## Table of minimum optical phonon frequency and volume per atom for crystals that contain iridium

For 8 crystals that contain iridium, the minimum optical phonon frequency and volume per atom were calculated with revPBE using SIESTA 5.4.2, and the results are given below.

| crystal | structure | min. optical phonon at Γ (cm⁻¹) | volume per atom (Å³) |
|---|---|---|---|
| NiIrSi | P6_3/mmc | -112.9 | 12.50 |
| TaIrO4 | Cmmm | 37.3 | 11.65 |
| ZnIr2B2 | I4/mmm | 129.3 | 11.47 |
| NbIr3 | Cu3Au type | 131.6 | 15.21 |
| HfIr3 | Cu3Au type | 131.6 | 15.78 |
| ZrIr3 | Cu3Au type | 136.5 | 15.87 |
| IrSn2 | fluorite | 136.7 | 22.52 |
| TiAlCoIr | Pmmm | 144.9 | 13.80 |

Where the minimum optical phonon frequency is higher, the volume per atom is mostly larger too. ZnIr2B2 and NiIrSi go against this tendency. The minimum optical phonon frequency of ZnIr2B2 is higher (129.3 cm⁻¹ against -112.9 cm⁻¹), yet its volume per atom is smaller: 11.47 Å³ against 12.50 Å³. Of all entries, TiAlCoIr has the highest minimum optical phonon frequency (144.9 cm⁻¹) and NiIrSi the lowest (-112.9 cm⁻¹). Any negative value in the phonon column represents an imaginary frequency. Such a value means that this form of the structure is not stable.